### Computed ionisation energy, electron affinity and band gap of films that contain germanium

This table covers 13 films that contain germanium. The ionisation energy, electron affinity and band gap shown for each were calculated with PBE0@PBE, with GPAW 26.7.0 as the code. Before these calculations, all structures were relaxed with PBEsol.

```
crystal,crystal structure,film,ionisation energy (eV),electron affinity (eV),band gap (eV)
GeO2(0001),P3_121,5.7 Å,9.9,5.3,4.65
ZnGeP2(110),I-42d,7.7 Å,6.1,4.1,1.98
ZnGeN2(100),Pna2_1,13.6 Å,6.8,3.7,3.14
MgGeN2(11-20),P3m1,16.0 Å,5.9,3.4,2.54
Ge2TeS(010),Cm,4.0 Å,5.5,3.4,2.12
SiGeN2O(010),Cc,11.3 Å,7.9,3.2,4.65
Si3Ge(001),P2/m,"20.1 Å, H-capped",5.0,3.2,1.83
Si3Ge2(001),C2/m,"16.0 Å, H-capped",5.3,3.2,2.16
SiGeO4(010),Pc,5.1 Å,10.1,3.1,6.94
Si2Ge3Sn(100),I-4m2,"8.1 Å, H-capped",5.0,2.9,2.16
MgGeO3(001),C2/c,5.1 Å,8.1,2.8,5.35
Si5Ge(010),Imm2,"5.8 Å, H-capped",5.4,2.6,2.78
SiGe(100),I-4m2,"3.9 Å, H-capped",5.7,2.3,3.46
```

On average, the ionisation energy is 9.0 eV for the 4 crystals that contain oxygen and 5.6 eV for all others. As a rule of thumb for this table, the higher the ionisation energy, the larger the band gap, although the trend is not strict. The trend does not hold for ZnGeP2(110) and Si5Ge(010). The ionisation energy is 6.1 eV for ZnGeP2(110) and 5.4 eV for Si5Ge(010), while the band gap is 1.98 eV for ZnGeP2(110), which is smaller than the 2.78 eV of Si5Ge(010).